Computed volume per atom and density of crystals that contain gallium

For 11 crystals that contain gallium we compute the volume per atom and density with r2SCAN+rVV10 in the unnamed code. The table gives the values. Unlike the other columns, the mean atomic mass results from the formula alone.

| crystal | structure | volume per atom (Å³) | density (g/cm³) | mean atomic mass (u) |
|---|---|---|---|---|
| GaBi | rock salt | 25.7 | 9.01 | 139 |
| GaN | rock salt | 9.3 | 7.45 | 42 |
| GaSb | rock salt | 23.3 | 6.82 | 96 |
| MnGa4 | Im-3m | 16.9 | 6.56 | 67 |
| La2ScGaO6 | C2/m | 12.4 | 6.54 | 49 |
| GaAs | rock salt | 18.7 | 6.43 | 72 |
| ScGa3C3 | P6_3/mmc | 12.0 | 5.74 | 41 |
| GaIn6Sb7 | R3 | 33.7 | 5.67 | 115 |
| GaIn6As7 | R3 | 27.2 | 5.59 | 92 |
| GaP | rock salt | 16.6 | 5.03 | 50 |
| GaIn6P7 | R3 | 24.6 | 4.70 | 70 |

The density spans from 4.70 g/cm³ for GaIn6P7 to 9.01 g/cm³ for GaBi. For these crystals, knowing the volume per atom tells us little about the density. We compute the density as mean atomic mass over volume per atom. Taking the mass in u and the volume in Å³, a factor of 1.6605 converts the result to g/cm³. Going down the group in the series GaN 7.45 g/cm³, GaP 5.03 g/cm³, GaAs 6.43 g/cm³, GaSb 6.82 g/cm³, GaBi 9.01 g/cm³, we see no steady trend in the density. Averaging over the 3 crystals that contain indium, we obtain a density of 5.32 g/cm³. The remaining crystals average 6.70 g/cm³.